## Worked example: elastic constant C33, Poisson's ratio and elastic constant C12 of crystals of space group P-3m1

The table below lists the calculated elastic constant C33, Poisson's ratio and elastic constant C12 of 13 crystals of space group P-3m1, obtained with CHGNet 0.3.0 in the chgnet package.

\begin{tabular}{lrrr}
\hline
crystal & C33 (GPa) & Poisson's ratio & C12 (GPa) \\
\hline
Cs3ScV2O8 & 38 & 0.318 & 40 \\
K2SnF6 & 29 & 0.368 & 15 \\
MgBe2P2 & 73 & 0.100 & -11 \\
BaCd2Sb2 & 13 & 0.479 & 23 \\
MgBe2N2 & 319 & 0.271 & 113 \\
Tl2SnF6 & 28 & 0.334 & 17 \\
MgBe2As2 & 119 & 0.430 & 67 \\
Rb2SnF6 & 24 & 0.306 & 16 \\
MnNi2O3 & 154 & 0.293 & 66 \\
CsK2ScV2O8 & 52 & 0.280 & 41 \\
W2MoO9 & 255 & 0.298 & 108 \\
Pb3Te2Se & 35 & 0.452 & 30 \\
BaCd2As2 & 38 & 0.439 & 34 \\
\hline
\end{tabular}

Elastic constant C12 and elastic constant C33 tend to move together here, a higher elastic constant C12 mostly coming with a higher elastic constant C33. Compare BaCd2Sb2 with MgBe2P2. With 23 GPa against -11 GPa, BaCd2Sb2 has the higher elastic constant C12, and still its elastic constant C33 is lower: 13 GPa against 73 GPa.